Calculated effective electron mass and minimum direct gap for single layers

For 7 single layers, the effective electron mass and minimum direct gap were calculated with PBEsol in FLEUR. The results are listed in the table below. The structures were not relaxed with the method used here but were obtained earlier with PBE.

```
crystal  electron mass (mₑ)  minimum direct gap (eV)
Sb2Te3                0.091                    0.909
ZrSe2                 0.356                    1.087
PI3                   0.431                    2.076
AsI3                  0.451                    2.297
SbI3                  0.481                    2.333
BiI3                  0.509                    2.653
AlN                   0.473                    3.674
```

As a rule, a larger minimum direct gap goes with a larger effective electron mass, though not in every case. The tendency does not hold for AlN and SbI3. The minimum direct gap of AlN, 3.674 eV, is larger than that of SbI3, 2.333 eV, but its effective electron mass, 0.473 mₑ, is smaller than the 0.481 mₑ of SbI3. Of the crystals listed, AlN has the largest minimum direct gap, 3.674 eV, and Sb2Te3 has the smallest, 0.909 eV.